# Volume per atom, minimum optical phonon frequency and maximum zone-centre phonon frequency without LO shift computed for a set of crystals of space group P-6m2 that contain fluorine

The table lists volume per atom, minimum optical phonon frequency and maximum zone-centre phonon frequency without LO shift for 8 crystals of space group P-6m2 that contain fluorine, calculated with PET-MAD-S 1.6 in UPET. The mean atomic mass in the table comes from the formula of each crystal rather than from the calculations.

```
crystal,mean atomic mass (u),volume per atom (Å³),min. optical phonon at Γ (cm⁻¹),"max. phonon at Γ, no LO shift (cm⁻¹)"
HfAlN2F,50.50,11.299,156.70,870.6
HfGaN2F,59.05,11.993,121.78,859.0
HfInN2F,68.06,13.928,-108.39,767.4
Mg2MoN2F,31.93,11.184,84.20,646.2
Mg2MoP2F,37.58,17.139,84.73,606.6
SnPF,56.23,16.585,-120.06,267.1
Hg2AsF,123.78,23.375,-43.71,216.1
SnBiF,115.56,21.779,-113.36,115.8
```

The highest minimum optical phonon frequency in the table belongs to HfAlN2F (156.70 cm⁻¹), the lowest to SnPF (−120.06 cm⁻¹). On the whole, minimum optical phonon frequency and maximum zone-centre phonon frequency without LO shift rise together in this table: where the minimum optical phonon frequency is higher, the maximum zone-centre phonon frequency without LO shift is mostly higher too. A departure from this pattern is seen for Mg2MoP2F and HfInN2F. Their minimum optical phonon frequencies are 84.73 cm⁻¹ and −108.39 cm⁻¹, so Mg2MoP2F has the higher minimum optical phonon frequency, but the maximum zone-centre phonon frequencies without LO shift are 606.6 cm⁻¹ and 767.4 cm⁻¹, so the maximum zone-centre phonon frequency without LO shift of Mg2MoP2F is lower. Averaged over the 4 crystals that contain nitrogen, the minimum optical phonon frequency is 63.57 cm⁻¹, while the remaining crystals average −48.10 cm⁻¹. The minimum optical phonon frequency falls steadily along HfAlN2F 156.70 cm⁻¹, HfGaN2F 121.78 cm⁻¹, HfInN2F −108.39 cm⁻¹, a series in which one element moves down its group of the periodic table. The phonon frequencies are tabulated below. Negative values in the table represent imaginary frequencies, so a structure that shows them is not stable as given.